### Results for crystals that contain oxygen: band gap and density

Calculations with LDA in the unnamed code gave the band gap and density shown below for 8 crystals that contain oxygen.

```
crystal	band gap (eV)	density (g/cm³)
PbO2 (P4_2/mnm)	0.0	9.61
In2O3 (R-3c)	1.3	7.45
TiO2 (anatase)	2.1	4.01
Ga2O3 (R-3c)	3.0	6.62
SiO2 (P6_322)	5.4	2.15
SiO2 (Pbcn)	6.1	4.42
Al2O3 (R-3c)	6.4	4.07
CO2 (Cmce)	6.5	1.97
```

The extremes of density are 9.61 g/cm³ for PbO2 and 1.97 g/cm³ for CO2. Sorting by band gap shows a tendency: a larger band gap is usually paired with a lower density. The tendency does not hold for SiO2 (Pbcn) and TiO2. Although SiO2 (Pbcn) has the larger band gap, 6.1 eV against 2.1 eV, its density of 4.42 g/cm³ is higher than the 4.01 g/cm³ of TiO2. The series Al2O3 4.07 g/cm³, Ga2O3 6.62 g/cm³, In2O3 7.45 g/cm³ replaces one element by the next one down its group. The density increases at every step. LDA usually gives band gaps smaller than measured values.